Computed formation energy, density of states near the Fermi level and volume per atom across crystals of space group P-6m2

This table contains 10 crystals of space group P-6m2 and their formation energy, density of states near the Fermi level and volume per atom, each calculated with rSCAN in VASP 6.6.1.

```
crystal,formation energy (eV/atom),DOS within 0.2 eV of the Fermi level (states/eV per atom),volume per atom (Å³)
NbWSb2,0.24,0.69,20.41
TaWSb2,0.39,0.65,20.29
VWSb2,0.34,0.39,19.38
Pt4GeSn,-0.25,0.52,16.26
Pd4GeSn,-0.43,0.44,15.84
HfNbN2,-1.64,0.33,11.02
Ta4NbN5,-1.36,0.03,10.83
Ta4WN5,-1.13,0.22,10.65
TiMoN2,-1.22,0.29,9.83
V2W3N5,-0.72,0.36,9.51
```

Of the crystals listed, NbWSb2 has the largest volume per atom (20.41 Å³) and V2W3N5 the smallest volume per atom (9.51 Å³). The volume per atom is mostly larger where the density of states near the Fermi level is higher, though not in every case. The tendency does not hold for V2W3N5 and Ta4NbN5. The density of states near the Fermi level of V2W3N5 is higher, 0.36 states/eV per atom against 0.03 states/eV per atom, but its volume per atom, 9.51 Å³, is smaller than that of Ta4NbN5, 10.83 Å³. Moving down the group in the series VWSb2 19.38 Å³, NbWSb2 20.41 Å³, TaWSb2 20.29 Å³, the volume per atom changes direction along the way. Crystals that contain nitrogen, 5 in number, average a volume per atom of 10.37 Å³. The rest average 18.44 Å³.